### Calculated volume per atom and Fermi velocity of crystals that contain vanadium

Here the calculated volume per atom and Fermi velocity are shown for 14 crystals that contain vanadium. The values come from SCAN calculations carried out in VASP. The mean atomic mass is taken from the formula of each crystal and does not come from the calculations.

| crystal | mean atomic mass (u) | volume per atom (Å³) | mean Fermi velocity (×10⁵ m/s) |
|---|---|---|---|
| TiVN2 (Pmm2) | 31.71 | 9.11 | 2.2 |
| VN (rock salt) | 32.47 | 8.59 | 4.5 |
| TiVSi2 (Pmmm) | 38.74 | 13.69 | 4.3 |
| VS (NiAs type) | 41.50 | 13.15 | 3.5 |
| NbVCN (P3m1) | 42.47 | 9.79 | 3.6 |
| VMoSi2 (Pmmm) | 50.77 | 13.45 | 5.1 |
| NbVB (P3m1) | 51.55 | 12.97 | 3.6 |
| VWN2 (P-3m1) | 65.70 | 9.29 | 5.1 |
| VWN2 (Pmm2) | 65.70 | 9.32 | 4.1 |
| HfVSi2 (Pmmm) | 71.40 | 15.00 | 4.6 |
| TaVSi2 (Pmmm) | 72.02 | 14.13 | 5.6 |
| TaVP2 (Imm2) | 73.46 | 14.33 | 2.7 |
| VPd3 (Cu3Au type) | 92.55 | 14.33 | 2.5 |
| VW (Cmmm) | 117.39 | 14.32 | 5.1 |

In this table, a larger volume per atom mostly goes along with a higher mean atomic mass. This does not hold for TiVSi2 and VWN2 (P-3m1). Although TiVSi2 has the larger volume per atom of the two (13.69 Å³ against 9.29 Å³), its mean atomic mass is lower, at 38.74 u against 65.70 u. Likewise, VS has a larger volume per atom than VWN2 (Pmm2) (13.15 Å³ and 9.32 Å³), while its mean atomic mass is lower than that of VWN2 (Pmm2) (41.50 u and 65.70 u).